### Density and volume per atom of crystals of space group Imm2

Calculated values of the density and volume per atom are reported for 8 crystals of space group Imm2. SevenNet was used throughout, with SevenNet-l3i5 as the method. The mean atomic mass is included for reference and is derived from the chemical formula rather than from the calculations.

| crystal | mean atomic mass (u) | density (g/cm³) | volume per atom (Å³) |
|---|---|---|---|
| AlGa2N3 | 35 | 5.08 | 11.36 |
| HfSi2SnO8 | 40 | 6.43 | 10.36 |
| BaSr3Ni4O8 | 48 | 5.43 | 14.58 |
| Mg3Zn4Se4S3 | 53 | 3.78 | 23.44 |
| Al3SbAs2 | 59 | 3.74 | 26.08 |
| WMoN2 | 77 | 12.34 | 10.35 |
| GeAs2Te2S2 | 77 | 4.58 | 28.04 |
| EuAl2In2 | 87 | 5.80 | 24.95 |

Crystals with a larger volume per atom tend to have a lower density. This tendency does not hold for EuAl2In2 and AlGa2N3. Although EuAl2In2 has the larger volume per atom of the two (24.95 Å³ against 11.36 Å³), its density, 5.80 g/cm³, is higher than that of AlGa2N3, 5.08 g/cm³. Since the density is the mean atomic mass divided by the volume per atom, the larger volume per atom of EuAl2In2 is compensated by its heavier atoms. With a mean atomic mass of 87 u against 35 u for AlGa2N3, EuAl2In2 is therefore the denser of the two. The volume per atom of HfSi2SnO8 and WMoN2 is almost the same (10.36 Å³ and 10.35 Å³), but their density differs clearly (6.43 g/cm³ and 12.34 g/cm³).